## Crystals that contain niobium: maximum atomic spin moment and volume per atom

The following table contains calculated maximum atomic spin moment and volume per atom for 12 crystals that contain niobium. The calculations used PBE as implemented in VASP. The column of mean atomic mass depends only on the formula of each crystal, not on the calculations. Calculations of this kind do not establish whether all of these crystals can be synthesized, and some of them exist only hypothetically.

```
crystal               max. spin moment of an atom (μB)  volume per atom (Å³)  mean atomic mass (u)
NbCrO4 (Cmcm)                                     2.78                  12.9                    35
Ti6NbCrC4 (P-6m2)                                 2.45                  12.7                    40
Nb2FeC2 (P4/mbm)                                  1.93                  10.9                    53
TiNbFe4 (F-43m)                                   1.61                  12.9                    61
Hf2NbVGa12 (P4mm)                                 1.24                  16.5                    84
Nb6Mn3Ni3C2 (Imm2)                                0.75                  13.3                    66
TiNbCN (P3m1)                                     0.13                  10.9                    42
Zr2Nb3Fe (P6_3/mmc)                               0.03                  18.9                    86
Nb4Zn5Ni3 (P6_3/mmc)                              0.01                  14.3                    73
Ti2Nb2Ni2C (I-4m2)                                0.00                  13.8                    59
Nb4V2Ge5 (Ibam)                                   0.00                  15.9                    76
Nb5Ni4As4 (I4/m)                                  0.00                  14.8                    77
```

The 5 crystals in the table that contain carbon differ in mean volume per atom from the others: 12.3 Å³ compared with 15.2 Å³. Where the mean atomic mass is higher, the volume per atom is mostly larger too. Contrary to this tendency, the volume per atom of Nb2FeC2 (10.9 Å³) is smaller than that of NbCrO4 (12.9 Å³), even though the mean atomic mass of Nb2FeC2 (53 u) is higher than that of NbCrO4 (35 u).